## Computed elastic constant C12, elastic constant C13 and maximum zone-centre phonon frequency without LO shift across crystals of space group P321

The table lists the elastic constant C12, elastic constant C13 and maximum zone-centre phonon frequency without LO shift of 9 crystals of space group P321, calculated with MACE-MPA-0 in MACE 0.3.16.

```
crystal      C12 (GPa)  C13 (GPa)  max. phonon at Γ, no LO shift (cm⁻¹)
Ta5NbV2S12          73         37                                 384.1
Ta5NbFe2S12         70         52                                 378.8
Ta5Cr5N12          142         84                                 580.6
Ta5V5N12           161        115                                 609.3
Ta5Nb5N12          198        161                                 632.5
TiNbN2             239        168                                 627.5
Ta5W5N12           201        180                                 510.1
NbVN2              251        182                                 655.7
NbMoN2             341        234                                 538.5
```

There is a tendency for the elastic constant C13 to be higher where the elastic constant C12 is higher. Ta5NbV2S12 and Ta5NbFe2S12 run against this tendency. Ta5NbV2S12 has the higher elastic constant C12 of the two (73 GPa against 70 GPa), yet its elastic constant C13 is lower (37 GPa against 52 GPa). The highest elastic constant C13 in the table belongs to NbMoN2, at 234 GPa, and the lowest elastic constant C13 to Ta5NbV2S12, at 37 GPa.